In this exercise we examine 6 point defects in crystals that contain strontium. The table reports their change in volume per atom, distance to the site's neighbours and density of states near the Fermi level, each calculated with LDA as implemented in the unnamed code.

\begin{tabular}{lrrrrr}
\hline
crystal & crystal structure & defect & change in volume (\%) & mean distance to neighbours (Å) & DOS within 0.4 eV of the Fermi level (states/eV per atom) \\
\hline
BaSrNb2O6 & Fm-3m & In-doped, cell of 30 atoms & 1.42 & 2.088 & 0.19 \\
SrCuSO & Pm & As-doped, cell of 32 atoms & 0.07 & 2.278 & 0.25 \\
Sr2TiNbO6 & P4/mmm & Co-doped, cell of 40 atoms & -0.14 & 2.000 & 0.19 \\
Sr2TiRuO6 & P4/mmm & Na-doped, cell of 40 atoms & -0.77 & 2.743 & 0.35 \\
SrCaAs4C2 & Pmmm & La-doped, cell of 32 atoms & -1.10 & 2.647 & 0.28 \\
Sr2Cu3Cl2O4 & I4/mmm & Se-doped, cell of 33 atoms & -1.33 & 2.918 & 0.34 \\
\hline
\end{tabular}

In most cases, the crystals whose distance to the site's neighbours is larger are also those whose density of states near the Fermi level is higher. Consider, as a counterexample, Se-doped Sr2Cu3Cl2O4 and Na-doped Sr2TiRuO6. The distance to the site's neighbours is 2.918 Å for Se-doped Sr2Cu3Cl2O4 and 2.743 Å for Na-doped Sr2TiRuO6, whereas the density of states near the Fermi level is 0.34 states/eV per atom and 0.35 states/eV per atom, so the density of states near the Fermi level of Se-doped Sr2Cu3Cl2O4 is lower despite its larger distance to the site's neighbours.